Here you will find calculated values of the defect formation energy, outward shift of the neighbours and maximum shift of a host atom for 10 phosphorus vacancies in crystals that contain phosphorus. The calculations were done with LDA in the unnamed plane-wave code.

| crystal | crystal structure | defect | defect formation energy (eV) | mean outward shift of neighbours (Å) | max. shift of a host atom (Å) |
|---|---|---|---|---|---|
| Mg4P2Se | P4/mmm | P vacancy, cell of 27 atoms | 0.280 | 0.2 | 0.22 |
| Ga4PN3 | P-43m | P vacancy, cell of 63 atoms | 1.558 | -0.2 | 0.20 |
| Ga5AsP2N2 | R3m | P vacancy (site 2 of 2), cell of 39 atoms | 2.531 | -0.2 | 0.27 |
| AlP | zinc blende | P vacancy, cell of 53 atoms | 3.010 | -0.2 | 0.16 |
| BaPtP | P2_13 | P vacancy, cell of 23 atoms | 3.157 | 0.3 | 0.35 |
| Ga2AsP | R3m | P vacancy (site 1 of 2), cell of 31 atoms | 3.158 | -0.1 | 0.55 |
| Ga2BP3 | Cc | P vacancy (site 3 of 3), cell of 35 atoms | 3.795 | 0.4 | 0.53 |
| Al2AsP | R3m | P vacancy, cell of 51 atoms | 4.214 | -0.2 | 0.63 |
| Co2P | I4/mmm | P vacancy, +1.5% biaxial strain in the (001) plane, cell of 23 atoms | 4.603 | 0.0 | 0.05 |
| LiFeP | P4/nmm | P vacancy, cell of 23 atoms | 4.684 | -0.1 | 0.11 |

The defect formation energy ranges from 0.280 eV for the P vacancy in Mg4P2Se to 4.684 eV for the P vacancy in LiFeP. There is no clear connection between the outward shift of the neighbours and the defect formation energy among these crystals. Each defect here is neutral, and its energy is taken relative to the pure elements, with which atoms are exchanged.